### Volume per atom, band gap and formation energy across crystals that contain zinc, calculated values

The volume per atom, band gap and formation energy of 11 crystals that contain zinc are tabulated below. I obtained them from calculations with r2SCAN, carried out in GPAW. Unlike the calculated columns, the mean atomic mass needs nothing beyond the formula.

```
crystal        structure  volume per atom (Å³)  band gap (eV)  formation energy (eV/atom)  mean atomic mass (u)
KZn2         cubic Laves                  23.4            0.0                        0.16                 56.62
MgZn3O4             Amm2                  12.3            1.8                       −1.91                 35.56
Ba2ZnWSe6          Fm-3m                  26.3            0.0                       −1.04                 99.77
ZnAg           CsCl type                  15.5            0.0                       −0.03                 86.62
Zn5SnTeSe5          P3m1                  25.8            0.0                       −0.52                 80.67
Zn2BiBr             R-3m                  24.9            0.0                       −0.13                104.91
Mg3Zn3Se4O2          R32                  19.6            0.0                       −1.08                 51.41
Zn3Sb2             Pn-3m                  24.6            0.0                        0.10                 87.93
Zn3CdO4            P-4m2                  12.8            0.6                       −1.49                 46.57
Mg3ZnS4           P4/mmm                  17.3            1.5                       −1.44                 33.32
Zn2PBr              R-3m                  19.2            0.0                       −0.39                 60.41
```

Ba2ZnWSe6 has the largest volume per atom in the table, at 26.3 Å³, and MgZn3O4 the smallest volume per atom, at 12.3 Å³. Crystals with a larger volume per atom tend to have a higher mean atomic mass as well, though not in every case. One exception is KZn2: its volume per atom is larger than that of ZnAg (23.4 Å³ against 15.5 Å³), yet its mean atomic mass is lower (56.62 u against 86.62 u). Taking only the 3 crystals that contain oxygen, I get a mean volume per atom of 14.9 Å³, compared with 22.1 Å³ for all other entries.